The table below lists the change in volume per atom and density of states near the Fermi level of 12 point defects in crystals that contain silicon, as calculated with PBEsol in VASP 6.6.1.

| crystal | crystal structure | defect | change in volume (%) | DOS within 0.4 eV of the Fermi level (states/eV per atom) |
|---|---|---|---|---|
| TiMoSi2 | Pmn2_1 | 25% Zr | 2.70 | 0.556 |
| Ta3SiC4 | P-43m | 8.33% Ga | −0.48 | 0.488 |
| SiGePbC | P3m1 | 25% Sb | 4.48 | 0.253 |
| Si3Pb | R3m | Al-doped, cell of 28 atoms | 0.24 | 0.182 |
| SiGeSn | P3m1 | Ga-doped, cell of 24 atoms | −2.24 | 0.127 |
| Ni4Si3Ge | R3 | 25% Fe | −2.38 | 0.378 |
| Si3GeC2 | C222 | Bi-doped, cell of 24 atoms | 2.88 | 0.099 |
| SiC | Pmm2 | B-doped, cell of 48 atoms | 0.56 | 0.132 |
| TiSi2 | Cmcm | 25% Ge | 3.12 | 0.295 |
| Zr3Ti2Si3 | P6_3/mcm | 25% Hf | 2.02 | 0.572 |
| Si3C | P3m1 | 8.33% N | 0.05 | 0.221 |
| VSi5C6 | P-4m2 | 10% Sb | 3.76 | 0.253 |

When the change in volume per atom is compared with the density of states near the Fermi level, no consistent pattern is found for these crystals. Of the crystals listed, Zr3Ti2Si3 with 25% Hf has the highest density of states near the Fermi level (0.572 states/eV per atom), while Bi-doped Si3GeC2 has the lowest density of states near the Fermi level (0.099 states/eV per atom). The table may be divided into the 3 crystals that contain titanium and the others. The mean density of states near the Fermi level is 0.474 states/eV per atom in the first group and 0.237 states/eV per atom in the second.